Calculated formation energy and mean nearest-neighbour distance of crystals that contain antimony

For 13 crystals that contain antimony, the formation energy and mean nearest-neighbour distance were calculated with OFR2, using VASP 6.6.1. The results are gathered in the table below.

```
crystal,structure,formation energy (eV/atom),mean nearest-neighbour distance (Å)
Al4Sb3As,Pm-3m,-0.0066,2.800
InSb,C2/m,0.1084,3.206
Nb6AlSb,Pm-3,-0.2575,2.635
InSb,Cmcm,-0.0569,2.953
InSb,zinc blende,-0.1768,2.816
Al4SbAs3,Pm-3m,-0.1372,2.691
Al3Sb2As,Cmcm,-0.0865,2.696
Al2SbAs,P-6m2,-0.1148,2.692
CsNa2Sb,Heusler,-0.4480,3.444
AlSb,NiAs type,-0.0037,2.850
AlGaSbAs,R3m,-0.2714,2.508
AlBSbAs,R3m,0.2734,2.327
Al6Sb5As,P-62m,-0.0409,2.727
```

The mean nearest-neighbour distance of CsNa2Sb, 3.444 Å, is the largest in the table, while that of AlBSbAs, 2.327 Å, is the smallest. In this table the formation energy and the mean nearest-neighbour distance show no clear relation to each other.